Films that contain platinum: calculated surface energy, work function and density of states near the Fermi level

The following table reports calculated surface energy, work function and density of states near the Fermi level for 8 films that contain platinum, obtained with PBE in SIESTA.

| crystal | crystal structure | film | surface energy (J/m²) | work function (eV) | DOS within 0.2 eV of the Fermi level (states/eV per atom) |
|---|---|---|---|---|---|
| In2Pt(111) | antifluorite | 18.7 Å | 0.78 | 3.871 | 0.5 |
| NiPtRu2(010) | C2/m | 8.1 Å | 2.61 | 4.420 | 1.8 |
| Al3NiPt(11-20) | P3m1 | 6.2 Å | 1.62 | 4.421 | 0.4 |
| NiPt(11-20) | R-3m | 6.8 Å | 2.30 | 4.441 | 1.7 |
| NiPtSiGe(010) | P2_1/m | 7.1 Å | 1.53 | 4.565 | 0.4 |
| CoPt(11-20) | R-3m | 8.1 Å | 2.18 | 4.636 | 1.3 |
| AuPt(101) | P4/mmm | 6.4 Å | 1.61 | 4.974 | 1.1 |
| PtRhO4(010) | Cmmm | 12.9 Å | 0.95 | 6.533 | 0.7 |

Of all entries, the surface energy is highest for NiPtRu2(010), at 2.61 J/m², and lowest for In2Pt(111), at 0.78 J/m². For the majority of entries, a crystal whose surface energy is higher than that of another also has a higher density of states near the Fermi level. For Al3NiPt(11-20) and PtRhO4(010) the trend is reversed: Al3NiPt(11-20) has the higher surface energy of the two (1.62 J/m² against 0.95 J/m²), while its density of states near the Fermi level is lower (0.4 states/eV per atom against 0.7 states/eV per atom). Averaged over the 4 crystals that contain nickel, the surface energy is 2.02 J/m², against 1.38 J/m² for the others. A comparison of Al3NiPt(11-20) and AuPt(101) reveals a clear difference in density of states near the Fermi level (0.4 states/eV per atom and 1.1 states/eV per atom) despite nearly equal values of the surface energy (1.62 J/m² and 1.61 J/m²).